# Formation energy, maximum zone-centre phonon frequency without LO shift, mean nearest-neighbour distance and minimum optical phonon frequency in a set of crystals of space group I-42d

We calculated the formation energy, maximum zone-centre phonon frequency without LO shift, mean nearest-neighbour distance and minimum optical phonon frequency of 12 crystals of space group I-42d with MACE-MPA-0, using MACE. The results are summarized in the table.

| crystal | formation energy (eV/atom) | max. phonon at Γ, no LO shift (cm⁻¹) | mean nearest-neighbour distance (Å) | min. optical phonon at Γ (cm⁻¹) |
|---|---|---|---|---|
| SiO2 | -2.983 | 1092 | 1.63 | 119.85 |
| CaBeO2 | -2.806 | 680 | 1.84 | 131.30 |
| Cd2GeO4 | -1.496 | 688 | 1.91 | 53.36 |
| LiBS2 | -0.818 | 654 | 2.07 | 151.70 |
| GaCuS2 | -0.592 | 329 | 2.32 | 79.85 |
| AgGaS2 | -0.525 | 325 | 2.38 | 42.01 |
| MgSnN2 | -0.391 | 599 | 2.10 | 143.77 |
| Al2TeC | -0.161 | 546 | 2.18 | 86.46 |
| B2CS | -0.113 | 716 | 1.75 | 313.89 |
| CdGeAs2 | -0.100 | 232 | 2.53 | 38.37 |
| CuSnAs2 | -0.032 | 228 | 2.46 | 65.56 |
| WSiC2 | 0.273 | 565 | 1.93 | 103.85 |

Crystals with a higher maximum zone-centre phonon frequency without LO shift tend to have a smaller mean nearest-neighbour distance. The trend does not hold for Cd2GeO4 and CaBeO2. Although Cd2GeO4 has a higher maximum zone-centre phonon frequency without LO shift (688 cm⁻¹ versus 680 cm⁻¹), its mean nearest-neighbour distance is larger, at 1.91 Å compared with 1.84 Å. Among these crystals, CdGeAs2 has the largest mean nearest-neighbour distance (2.53 Å) and SiO2 the smallest (1.63 Å).